### Calculated maximum atomic spin moment and maximum gap near the Fermi level for phosphorus-doped crystals

What follows is a table of maximum atomic spin moment and maximum gap near the Fermi level for 15 phosphorus-doped crystals, computed with r2SCAN in the unnamed code. All calculations start from structures already relaxed with PBE.

```
crystal      crystal structure                                                            defect  max. spin moment of an atom (μB)  max. gap near the Fermi level (eV)
MnO2                    P4_2nm                                         P-doped, cell of 36 atoms                               3.1                                 0.3
SnSiO4                  C222_1                                         P-doped, cell of 24 atoms                               0.4                                 1.9
ZrHfTi2O8                 Pmm2                                         P-doped, cell of 24 atoms                               0.5                                 1.2
Al2O3                     R-3c                                         P-doped, cell of 40 atoms                               0.3                                 2.7
ZrHfSi2O8                  I-4                                         P-doped, cell of 24 atoms                               0.3                                 1.2
Na2LiRh3O6                C2/m                                         P-doped, cell of 36 atoms                               0.1                                 1.0
RbNaH2O2                    Pm  P-doped, +1% biaxial strain in the (001) plane, cell of 36 atoms                               0.1                                 1.5
ZrHf3O8                     P1                                         P-doped, cell of 24 atoms                               0.4                                 1.7
MnCd2S3                   P3m1                                         P-doped, cell of 24 atoms                               4.2                                 1.0
HfO2                    Pca2_1                                         P-doped, cell of 24 atoms                               0.4                                 1.8
TaNbO5                  P2_1/m                                         P-doped, cell of 28 atoms                               0.4                                 1.3
HfSiO4                I4_1/amd                                         P-doped, cell of 36 atoms                               0.3                                 2.2
MgZnCd2S2O2               Amm2                                         P-doped, cell of 32 atoms                               0.3                                 1.0
ScInSiGeO7                  P1                                         P-doped, cell of 33 atoms                               0.4                                 1.5
ScAlO3                     R32                                         P-doped, cell of 40 atoms                               0.3                                 1.7
```

P-doped Al2O3 has the largest maximum gap near the Fermi level here (2.7 eV), and P-doped MnO2 the smallest (0.3 eV). Maximum gap near the Fermi level and maximum atomic spin moment show no clear relation here.